The table below gives the mean nearest-neighbour distance, minimum direct gap and electron affinity of 7 films with (100) faces, all calculated with PBEsol in VASP.

<table>
<tr><th>crystal</th><th>crystal structure</th><th>film</th><th>mean nearest-neighbour distance (Å)</th><th>minimum direct gap (eV)</th><th>electron affinity (eV)</th></tr>
<tr><td>BaLa2Cl8(100)</td><td>C2/m</td><td>8.4 Å</td><td>2.837</td><td>4.092</td><td>3.403</td></tr>
<tr><td>SiGeO4(100)</td><td>P-42_1m</td><td>6.5 Å</td><td>1.765</td><td>3.040</td><td>5.478</td></tr>
<tr><td>AlGa4As4P(100)</td><td>I-4m2</td><td>8.0 Å</td><td>2.408</td><td>1.265</td><td>4.151</td></tr>
<tr><td>In3As2N(100)</td><td>Imm2</td><td>8.1 Å</td><td>2.289</td><td>0.788</td><td>4.331</td></tr>
<tr><td>MgHg4Te5(100)</td><td>I-4m2</td><td>9.2 Å</td><td>2.764</td><td>0.779</td><td>4.274</td></tr>
<tr><td>Sc2AlN3(100)</td><td>C2/m</td><td>13.8 Å</td><td>2.066</td><td>0.631</td><td>3.560</td></tr>
<tr><td>KCdSb(100)</td><td>P4/nmm</td><td>19.2 Å</td><td>3.092</td><td>0.271</td><td>2.987</td></tr>
</table>

Of the crystals in the table, KCdSb(100) has the largest mean nearest-neighbour distance, 3.092 Å, and SiGeO4(100) the smallest mean nearest-neighbour distance, 1.765 Å. In most cases, the crystal with the larger electron affinity has the smaller mean nearest-neighbour distance. Compare MgHg4Te5(100) with Sc2AlN3(100): electron affinity 4.274 eV against 3.560 eV, mean nearest-neighbour distance 2.764 Å against 2.066 Å. The electron affinity of MgHg4Te5(100) is larger, and still its mean nearest-neighbour distance is larger.